Table of density of states near the Fermi level, volume per atom and Fermi velocity for crystals that contain lutetium

Table lists 6 crystals that contain lutetium with density of states near the Fermi level, volume per atom and Fermi velocity, calculated with PBE in VASP 6.6.1.

| crystal | DOS within 0.2 eV of the Fermi level (states/eV per atom) | volume per atom (Å³) | mean Fermi velocity (×10⁵ m/s) |
|---|---|---|---|
| TmLuIn2 (Heusler) | 2.5 | 26.269 | 1.5 |
| LuFeC2 (Amm2) | 0.5 | 11.627 | 2.3 |
| LuTiNbAl (Pmm2) | 1.2 | 19.723 | 2.4 |
| LuNiC2 (Amm2) | 0.3 | 11.667 | 3.9 |
| Li2LuIn (Heusler) | 0.2 | 19.423 | 4.0 |
| LuYIn2 (Heusler) | 0.6 | 26.011 | 4.4 |

Where the density of states near the Fermi level is higher, the volume per atom is mostly larger too. Counterexample: density of states near the Fermi level of LuFeC2 is higher than that of Li2LuIn (0.5 states/eV per atom, 0.2 states/eV per atom), yet the volume per atom of LuFeC2 is smaller (11.627 Å³, 19.423 Å³). Crystals that contain indium: 3, mean volume per atom 23.901 Å³. All others: mean 14.339 Å³. Of all entries, TmLuIn2 has the largest volume per atom and LuFeC2 the smallest (26.269 Å³ and 11.627 Å³).